**The electron affinity, band gap, ionisation energy and surface energy of films with (11-20) faces**

This table gives calculated values of the electron affinity, band gap, ionisation energy and surface energy for 9 films with (11-20) faces, with every calculation done in ABINIT at the PBE level.

| crystal | crystal structure | film | electron affinity (eV) | band gap (eV) | ionisation energy (eV) | surface energy (J/m²) |
|---|---|---|---|---|---|---|
| Bi(11-20) | R-3m | 6.9 Å | 4.26 | 0.17 | 4.43 | 0.4 |
| Ga2SbP(11-20) | P3m1 | 6.2 Å | 4.60 | 0.41 | 5.01 | 0.4 |
| AlBN2(11-20) | R3m | 4.3 Å | 3.74 | 1.05 | 4.79 | 1.6 |
| AlH3(11-20) | R-3c | 11.2 Å | 4.86 | 1.74 | 6.60 | 0.6 |
| Al5Sb2P3(11-20) | R3m | 4.1 Å | 3.69 | 1.90 | 5.59 | 0.5 |
| YBiO3(11-20) | P3m1 | 5.6 Å | 1.85 | 2.38 | 4.23 | 0.6 |
| LiNbO3(11-20) | R3c | 10.4 Å | 3.55 | 3.15 | 6.69 | 0.9 |
| Li4SeS(11-20) | R-3m | 8.3 Å | 2.02 | 3.25 | 5.27 | 0.4 |
| Al2O3(11-20) | R-3 | 4.8 Å | 3.49 | 3.40 | 6.90 | 1.4 |

In most cases, the crystals with a larger electron affinity are the ones whose band gap is smaller, so the two properties tend to change in opposite directions. An example that breaks the trend is AlH3(11-20), whose electron affinity of 4.86 eV is larger than the 4.26 eV of Bi(11-20), but whose band gap of 1.74 eV is larger than the 0.17 eV of Bi(11-20). The band gap ranges from 0.17 eV for Bi(11-20), which has the smallest band gap, up to 3.40 eV for Al2O3(11-20), which has the largest band gap. The mean band gap of the other crystals is 1.42 eV, while the 3 that contain oxygen reach a mean of 2.98 eV.